### Crystals of space group Imm2 with their calculated volume per atom, formation energy and density

The volume per atom, formation energy and density of 8 crystals of space group Imm2 are collected here. Each value is the result of a calculation with PBE in VASP.

| crystal | volume per atom (Å³) | formation energy (eV/atom) | density (g/cm³) |
|---|---|---|---|
| BaZrAl2O6 | 11.29 | −2.911 | 5.6 |
| Al2CoPt2 | 14.08 | −0.507 | 11.9 |
| PtW3Si5 | 14.20 | −0.154 | 11.5 |
| CoNi2SiGe5 | 15.21 | −0.192 | 6.9 |
| Zn3Ge3Sb4F4 | 21.74 | −0.657 | 5.3 |
| SiGe4 | 23.30 | 0.017 | 4.5 |
| In4BAsP4 | 23.59 | −0.002 | 4.7 |
| Cs3Rb2Ca2As3 | 39.44 | −0.528 | 3.7 |

Cs3Rb2Ca2As3 has the largest volume per atom in the table, 39.44 Å³. The smallest volume per atom belongs to BaZrAl2O6, at 11.29 Å³. In most pairs of crystals, the one with the larger volume per atom has the lower density. Compare PtW3Si5 with BaZrAl2O6. With 14.20 Å³ against 11.29 Å³, PtW3Si5 has the larger volume per atom. Its density, however, is higher, at 11.5 g/cm³ against 5.6 g/cm³. Per atom, PtW3Si5 occupies more space than BaZrAl2O6. It is still the denser of the two, since its atoms weigh 98.56 u on average, while those of BaZrAl2O6 weigh 37.85 u.